For 19 crystals of four elements I calculated the band gaps with HSE06 in PySCF 2.15.1. The results are in the table that follows. Structural relaxation was done separately, with PBEsol, before the calculations reported here. Mean atomic masses are taken from the formulas, not from the calculations.

```json
[
  {"crystal": "CdPbTeSe", "structure": "P3m1", "mean atomic mass (u)": 132, "band gap (eV)": 0.80},
  {"crystal": "HgPb3SeS3", "structure": "Pm", "mean atomic mass (u)": 125, "band gap (eV)": 0.81},
  {"crystal": "BaInAuAs2", "structure": "P3m1", "mean atomic mass (u)": 120, "band gap (eV)": 0.00},
  {"crystal": "In3AuAs2Se2", "structure": "P-4m2", "mean atomic mass (u)": 106, "band gap (eV)": 0.00},
  {"crystal": "ZnCdHgSe3", "structure": "P3m1", "mean atomic mass (u)": 103, "band gap (eV)": 0.64},
  {"crystal": "In4Sb2AsP", "structure": "P3m1", "mean atomic mass (u)": 101, "band gap (eV)": 0.00},
  {"crystal": "Ag2BiSbS4", "structure": "C2/m", "mean atomic mass (u)": 84, "band gap (eV)": 0.54},
  {"crystal": "AlGaIn2As4", "structure": "Cm", "mean atomic mass (u)": 78, "band gap (eV)": 0.76},
  {"crystal": "AlIn2As2P", "structure": "Imm2", "mean atomic mass (u)": 73, "band gap (eV)": 1.21},
  {"crystal": "Zn4TeSe2S", "structure": "Pmm2", "mean atomic mass (u)": 72, "band gap (eV)": 1.74},
  {"crystal": "YScIn2N4", "structure": "Pmm2", "mean atomic mass (u)": 52, "band gap (eV)": 2.39},
  {"crystal": "AlB3SbAs3", "structure": "R3m", "mean atomic mass (u)": 51, "band gap (eV)": 0.72},
  {"crystal": "K4CuAgP2", "structure": "C2/m", "mean atomic mass (u)": 49, "band gap (eV)": 1.70},
  {"crystal": "YScGaN3", "structure": "P3m1", "mean atomic mass (u)": 41, "band gap (eV)": 1.81},
  {"crystal": "Al2InP2N", "structure": "I-4m2", "mean atomic mass (u)": 41, "band gap (eV)": 1.12},
  {"crystal": "LiVCu2S4", "structure": "P-42m", "mean atomic mass (u)": 39, "band gap (eV)": 1.95},
  {"crystal": "Al2GaInN4", "structure": "P-42m", "mean atomic mass (u)": 37, "band gap (eV)": 3.06},
  {"crystal": "Al2GaBP4", "structure": "Pmm2", "mean atomic mass (u)": 32, "band gap (eV)": 1.55},
  {"crystal": "ScAlGaN3", "structure": "P3m1", "mean atomic mass (u)": 31, "band gap (eV)": 2.54}
]
```

In general, a larger band gap goes with a lower mean atomic mass in this set, with some exceptions. One exception is CdPbTeSe: its band gap is larger than that of In4Sb2AsP (0.80 eV against 0.00 eV), yet its mean atomic mass is higher (132 u against 101 u). The 5 crystals that contain nitrogen have a mean band gap of 2.18 eV. For the others the mean is 0.89 eV.